The table lists the change in volume per atom and distance to the site's neighbours of 11 manganese-doped crystals. All values were calculated with PET-OMat-S in UPET.

| crystal | crystal structure | defect | change in volume (%) | mean distance to neighbours (Å) |
|---|---|---|---|---|
| ThWB4 | Cmmm | Mn-doped, cell of 24 atoms | -1.8 | 2.42 |
| MgScSe2I | I-4m2 | Mn-doped, cell of 25 atoms | -1.6 | 2.48 |
| Ta2NbC3 | P-3m1 | Mn-doped, cell of 24 atoms | -1.3 | 2.18 |
| TaRuSb | half-Heusler | Mn-doped, cell of 24 atoms | -1.0 | 2.61 |
| Ta2Si | I4/mcm | Mn-doped, cell of 24 atoms | 0.0 | 2.59 |
| SrFe2P4O14 | P-1 | Mn-doped, cell of 42 atoms | 0.2 | 2.07 |
| Al3Ni2Cu | P4mm | Mn-doped, cell of 24 atoms | 0.3 | 2.72 |
| FePd | R-3m | Mn-doped, cell of 32 atoms | 0.5 | 2.74 |
| SiGe3 | P3m1 | Mn-doped, cell of 32 atoms | 0.5 | 2.45 |
| Ti2O3 | R-3c | Mn-doped, cell of 40 atoms | 0.7 | 2.17 |
| MgZnO2 | Cm | Mn-doped, cell of 24 atoms | 1.1 | 2.08 |

The change in volume per atom and the distance to the site's neighbours are not related in any clear way here.